### Crystals that contain magnesium: elastic constant C12 and static permittivity

Below are PBE results for 10 crystals that contain magnesium. The calculations were run in VASP and give the elastic constant C12 and static permittivity of each crystal.

```
crystal   structure  C12 (GPa)  static relative permittivity
MgZrO3          R-3     128.48                            17
MgGeO3          R32     120.94                            12
SrMg2N2       P-3m1      47.08                            19
MgS       rock salt      41.88                            16
MgZnSeS        P3m1      40.84                             9
SrMgS2         R-3m      40.80                            15
MgZnSe2        P3m1      38.76                             9
Mg4Se3S       Pm-3m      35.89                            23
Mg4PCl5       P-62m      35.38                            10
CaMg2Sb2      P-3m1      27.31                            18
```

Compare Mg4Se3S and Mg4PCl5. Their elastic constants C12 are 35.89 GPa and 35.38 GPa, nearly equal. Their static permittivities are 23 and 10, clearly different. Elastic constant C12 and static permittivity show no clear relation in this table.